The table below gathers 21 crystals with the rock-salt structure and gives their density, maximum zone-centre phonon frequency without LO shift, lattice parameter a and formation energy, all calculated with PET-MAD-S 1.6 in UPET 0.3.1.

```
crystal,density (g/cm³),"max. phonon at Γ, no LO shift (cm⁻¹)",a (Å),formation energy (eV/atom)
BiTe,8.300,91.1,6.458,-0.075
LaAs,6.096,135.3,6.153,-1.831
YSe,5.832,203.3,5.761,-2.030
InAs,6.855,104.8,5.686,-0.141
InS,5.447,103.2,5.637,-0.580
GaAs,6.366,114.5,5.324,-0.027
AlAs,4.619,192.2,5.272,-0.263
LaN,7.084,150.8,5.234,-1.652
ScS,3.612,324.0,5.213,-2.147
GaP,5.009,131.8,5.111,-0.027
ZnS,4.995,100.5,5.060,-0.713
TiSi,3.902,422.2,5.057,-0.477
YN,5.785,233.8,4.907,-2.010
VP,4.875,307.6,4.815,-0.560
HfN,13.754,493.1,4.530,-1.907
NbC,7.647,408.8,4.500,-0.683
TaN,15.263,401.3,4.394,-0.980
TiC,4.850,468.3,4.345,-1.047
VC,5.874,509.1,4.144,-0.585
VN,6.236,351.7,4.105,-1.177
AlN,4.132,446.7,4.039,-1.490
```

At one end of the range stands BiTe, whose lattice parameter a of 6.458 Å is the largest here. At the other end is AlN, with 4.039 Å. In most cases, the crystals with the higher maximum zone-centre phonon frequency without LO shift turn out to be the ones with the smaller lattice parameter a.

The comparison between YSe and ZnS breaks the pattern. The maximum zone-centre phonon frequency without LO shift is 203.3 cm⁻¹ for YSe and 100.5 cm⁻¹ for ZnS, but the lattice parameter a of YSe, 5.761 Å, is larger than the 5.060 Å found for ZnS. A mean lattice parameter a of 4.330 Å for the 3 crystals that contain carbon stands against 5.153 Å for all the others. When only one element changes, down a group of the periodic table, the lattice parameter a rises each time: AlAs 5.272 Å, GaAs 5.324 Å, InAs 5.686 Å.